## Results for point defects in crystals that contain magnesium: distance to the site's neighbours, maximum gap near the Fermi level, substitution energy and maximum atomic spin moment

The table lists 6 point defects in crystals that contain magnesium together with their distance to the site's neighbours, maximum gap near the Fermi level, substitution energy and maximum atomic spin moment. All values were calculated with r2SCAN in the unnamed code.

<table>
<tr><th>crystal</th><th>crystal structure</th><th>defect</th><th>mean distance to neighbours (Å)</th><th>max. gap near the Fermi level (eV)</th><th>substitution energy (eV)</th><th>max. spin moment of an atom (μB)</th></tr>
<tr><td>La2MgCoO6</td><td>R-3</td><td>Rh-doped, cell of 40 atoms</td><td>1.9714</td><td>0.8</td><td>1.03</td><td>0.782</td></tr>
<tr><td>MgSiO3</td><td>C2/c</td><td>Bi-doped, cell of 40 atoms</td><td>2.0895</td><td>3.2</td><td>8.01</td><td>0.268</td></tr>
<tr><td>Mg2SiO4</td><td>P-3m1</td><td>Ga-doped, cell of 42 atoms</td><td>1.8476</td><td>5.3</td><td>5.91</td><td>0.207</td></tr>
<tr><td>MgWO4</td><td>P2/c</td><td>Cu-doped, cell of 24 atoms</td><td>2.0838</td><td>1.6</td><td>5.34</td><td>0.723</td></tr>
<tr><td>MgSe</td><td>wurtzite</td><td>Bi-doped, cell of 72 atoms</td><td>2.8271</td><td>1.9</td><td>4.16</td><td>0.325</td></tr>
<tr><td>Mg2ZnCd2S5</td><td>Imm2</td><td>As-doped, cell of 30 atoms</td><td>2.5994</td><td>1.4</td><td>3.08</td><td>0.376</td></tr>
</table>

The distance to the site's neighbours does not follow the substitution energy in any obvious way. Neither one rises or falls with the other across the table. For the distance to the site's neighbours, the two ends of the range are Bi-doped MgSe and Ga-doped Mg2SiO4. Bi-doped MgSe sits at the top with 2.8271 Å, and Ga-doped Mg2SiO4 sits at the bottom with 1.8476 Å.